**Crystals that contain tellurium: density and volume per atom**

For 11 crystals that contain tellurium, the table gives the density and volume per atom. These are calculated values, obtained with MACE-MPA-0 in MACE 0.3.16. We include the mean atomic mass for reference. It comes from the chemical formula, not from the calculations.

```
crystal,structure,mean atomic mass (u),density (g/cm³),volume per atom (Å³)
NaSbTeSe,R3m,87.83,4.93,29.6
AlCuTe2,Pmn2_1,86.43,5.07,28.3
CdTeO4,Pmn2_1,50.67,5.46,15.4
Ge6TeSe5,C2/m,79.85,5.57,23.8
Ge2Sn2TeSe3,Cm,93.40,5.68,27.3
BaTe2O6,Cmcm,54.28,5.76,15.7
Cd2BiAsTe6,P31m,127.43,6.45,32.8
Sn8Pb2Te8SeS,Cmmm,124.80,6.49,31.9
LaCuTeO,P4/nmm,86.51,7.02,20.5
Nb3Te4,P6_3/m,112.73,7.09,26.4
PdTe2,Pa-3,120.54,7.98,25.1
```

The volume per atom is largest for Cd2BiAsTe6, at 32.8 Å³, and smallest for CdTeO4, at 15.4 Å³. On the whole, the volume per atom is larger where the mean atomic mass is higher, although this is a tendency and not a strict rule. PdTe2 and NaSbTeSe go against the tendency. Although the mean atomic mass of PdTe2 is higher (120.54 u versus 87.83 u), its volume per atom is smaller than that of NaSbTeSe (25.1 Å³ versus 29.6 Å³).